The table lists mean nearest-neighbour distance, minimum optical phonon frequency and band gap for 8 crystals that contain magnesium, calculated with PBE in VASP 6.6.1.

| crystal | mean nearest-neighbour distance (Å) | min. optical phonon at Γ (cm⁻¹) | band gap (eV) |
|---|---|---|---|
| Mg4CdSe5 (R3m) | 2.6019 | 29.29 | 1.633 |
| Mg4Te3Se (P3m1) | 2.7270 | 31.49 | 1.948 |
| MgAu3 (P6_3/mmc) | 2.8950 | 52.70 | 0.000 |
| MgZrTlAg (F-43m) | 3.0192 | 85.76 | 0.000 |
| KMgAs (P4/nmm) | 2.9880 | 97.61 | 1.123 |
| Mg7Mn (Fm-3m) | 3.1186 | 106.36 | 0.000 |
| LiMgAuPd (F-43m) | 2.7649 | 122.44 | 0.000 |
| LiMgN (half-Heusler) | 2.1648 | 430.72 | 2.332 |

Of all entries, Mg7Mn reaches the largest mean nearest-neighbour distance, 3.1186 Å, while LiMgN has the smallest mean nearest-neighbour distance, 2.1648 Å. Crystals with a larger mean nearest-neighbour distance tend to have a smaller band gap. Not every pair fits. Although the mean nearest-neighbour distance of KMgAs is larger than that of LiMgAuPd (2.9880 Å, 2.7649 Å), its band gap, 1.123 eV, is larger than the 0.000 eV of LiMgAuPd. Mg4Te3Se and LiMgAuPd have nearly the same mean nearest-neighbour distance (2.7270 Å and 2.7649 Å) but clearly different band gaps (1.948 eV and 0.000 eV).

Band gaps calculated with PBE are usually smaller than measured ones.